### Calculated elastic constant C44, volume per atom, elastic constant C13 and Young's modulus of crystals of three elements

We calculate the elastic constant C44, volume per atom, elastic constant C13 and Young's modulus of 6 crystals of three elements with PBEsol, using GPAW, and collect the results in the table below.

```
crystal   structure  C44 (GPa)  volume per atom (Å³)  C13 (GPa)  Young's modulus (GPa)
Al2InAs3      I-4m2      44.74                 24.53         51                  88.25
Al2CS          P3m1      39.00                 15.39         33                 147.31
InCuPt2      P4/mmm      84.23                 15.19        167                 187.33
TaVRu2       P4/mmm      82.62                 14.34        226                 227.83
KTlCl2        P-3m1      13.01                 30.89         16                  21.60
BeCd2Se3      I-4m2      26.83                 23.91         52                  57.35
```

In general, a higher Young's modulus goes with a smaller volume per atom in this table. Al2InAs3 does not fit this tendency: its Young's modulus is higher than that of BeCd2Se3 (88.25 GPa against 57.35 GPa), yet its volume per atom is larger, 24.53 Å³ against 23.91 Å³.